**A look at Fermi velocity and density of states near the Fermi level in crystals of two elements**

What follows are the calculated Fermi velocity and density of states near the Fermi level of 17 crystals of two elements. The method was rSCAN, and the program was Quantum ESPRESSO. A separate method, PBEsol, was used to relax the structures first. The mean atomic mass comes from the formula alone, not from the calculations.

| crystal | mean Fermi velocity (×10⁵ m/s) | DOS within 0.2 eV of the Fermi level (states/eV per atom) | mean atomic mass (u) |
|---|---|---|---|
| ZnAu (CsCl type) | 15.298 | 0.2 | 131 |
| ZnAu (NiAs type) | 11.123 | 0.2 | 131 |
| LiAu2 (CdI2 type) | 12.659 | 0.2 | 134 |
| ZrN (rock salt) | 10.748 | 0.3 | 53 |
| Al3Cu (P-3m1) | 10.548 | 0.3 | 36 |
| CoSi2 (fluorite) | 7.988 | 0.3 | 38 |
| CoSi (zinc blende) | 6.389 | 0.4 | 44 |
| CoSi (NiAs type) | 5.771 | 0.5 | 44 |
| FeO (rock salt) | 3.560 | 0.5 | 36 |
| VSi (Cmmm) | 4.960 | 0.6 | 40 |
| TiSi2 (I4/mmm) | 4.830 | 0.7 | 35 |
| RuSi2 (fluorite) | 5.927 | 0.7 | 52 |
| ScZn (CsCl type) | 4.295 | 0.7 | 55 |
| WSi2 (fluorite) | 4.892 | 0.8 | 80 |
| LaZn (CsCl type) | 4.494 | 0.9 | 102 |
| Co2Ir (CdI2 type) | 3.912 | 1.0 | 103 |
| TiTa (Cmmm) | 3.735 | 1.6 | 114 |

In most cases, the crystals with the higher density of states near the Fermi level show the lower Fermi velocity. WSi2 and FeO break the pattern. The density of states near the Fermi level of WSi2, 0.8 states/eV per atom, is higher than the 0.5 states/eV per atom of FeO. Even so, its Fermi velocity is higher: 4.892 ×10⁵ m/s against 3.560 ×10⁵ m/s. The Fermi velocity spans a range from 3.560 ×10⁵ m/s for FeO to 15.298 ×10⁵ m/s for ZnAu (CsCl type). Among the crystals, 3 contain gold. Their mean Fermi velocity is 13.027 ×10⁵ m/s, compared with 5.861 ×10⁵ m/s for the others.